This table collects the calculated change in volume per atom and distance to the site's neighbours of 15 point defects in crystals that contain aluminium. MACE serves for all calculations, which use MACE-MPA-0.

<table>
<tr><th>crystal</th><th>crystal structure</th><th>defect</th><th>change in volume (%)</th><th>mean distance to neighbours (Å)</th></tr>
<tr><td>AlBO3</td><td>R-3c</td><td>Ge-doped, cell of 40 atoms</td><td>1.17</td><td>1.767</td></tr>
<tr><td>GaAlAs2</td><td>R3m</td><td>P-doped, cell of 28 atoms</td><td>−0.93</td><td>2.392</td></tr>
<tr><td>MnAlCoSi</td><td>F-43m</td><td>Bi-doped, cell of 32 atoms</td><td>4.68</td><td>2.588</td></tr>
<tr><td>Al2GaIn2N5</td><td>R3m</td><td>Pb-doped, cell of 30 atoms</td><td>1.31</td><td>2.201</td></tr>
<tr><td>AlAgRhRu</td><td>F-43m</td><td>Fe-doped, cell of 32 atoms</td><td>−0.03</td><td>2.693</td></tr>
<tr><td>AlGa7As8</td><td>Pm</td><td>Ge-doped, cell of 32 atoms</td><td>0.31</td><td>2.453</td></tr>
<tr><td>Al2PN</td><td>R-3m</td><td>Ge-doped, cell of 28 atoms</td><td>3.19</td><td>2.558</td></tr>
<tr><td>La2YAlO6</td><td>R-3</td><td>16.7% N</td><td>2.61</td><td>1.959</td></tr>
<tr><td>Al6Ni3PtRu2</td><td>P4/mmm</td><td>16.7% Ge</td><td>1.53</td><td>2.845</td></tr>
<tr><td>ScAlN2</td><td>P-3m1</td><td>Ga-doped, cell of 48 atoms</td><td>0.50</td><td>2.130</td></tr>
<tr><td>Al6C3N2</td><td>R-3m</td><td>16.7% O</td><td>1.67</td><td>2.199</td></tr>
<tr><td>Al2CoNi</td><td>P4/mmm</td><td>12.5% Au</td><td>2.21</td><td>2.608</td></tr>
<tr><td>AlGaInN3</td><td>P3m1</td><td>Hg-doped, cell of 36 atoms</td><td>2.82</td><td>2.293</td></tr>
<tr><td>GaAlN2</td><td>Pmc2_1</td><td>Ge-doped, cell of 32 atoms</td><td>0.37</td><td>1.906</td></tr>
<tr><td>Al4Ni3Cu</td><td>R-3m</td><td>6.25% Ga</td><td>0.23</td><td>2.684</td></tr>
</table>

The table spans distance to the site's neighbours values between 1.767 Å, for Ge-doped AlBO3, and 2.845 Å, for Al6Ni3PtRu2 with 16.7% Ge. In this set, the distance to the site's neighbours does not follow the change in volume per atom in any evident way. Averaged over the 3 crystals that contain nickel, the distance to the site's neighbours is 2.712 Å. The other crystals give a mean of 2.262 Å.